Each row of the table is one of 10 crystals of space group P3m1. The columns give linear thermal expansion coefficient at 300 K, bulk modulus and Grüneisen parameter, calculated with PET-OMAD-S and the program UPET 0.3.1.

```
crystal,linear thermal expansion at 300 K (×10⁻⁶/K),bulk modulus (GPa),Grüneisen parameter at 300 K
ScAlGaN3,8.9,225.1,1.877
SrAlGeH,17.9,50.4,1.466
SrGaSnH,17.6,42.0,1.310
GaInBP3,5.5,85.2,0.736
MgZnSeS,6.8,57.5,0.693
InBP2,4.7,89.2,0.624
AlGa2P3,3.9,79.7,0.524
CdHgSeS,4.5,53.5,0.487
GaInSb2,2.9,43.7,0.298
Si5Sn,1.3,75.5,0.193
```

The Grüneisen parameter and the linear thermal expansion coefficient at 300 K go roughly hand in hand here. A larger Grüneisen parameter generally comes with a larger linear thermal expansion coefficient at 300 K. ScAlGaN3 and SrAlGeH run against this tendency. Although ScAlGaN3 has the larger Grüneisen parameter (1.877, compared with 1.466 for SrAlGeH), its linear thermal expansion coefficient at 300 K of 8.9 ×10⁻⁶/K is smaller than the 17.9 ×10⁻⁶/K of SrAlGeH. For SrAlGeH the linear thermal expansion coefficient at 300 K is 17.9 ×10⁻⁶/K, the largest value in the table. For Si5Sn it is 1.3 ×10⁻⁶/K, the smallest value.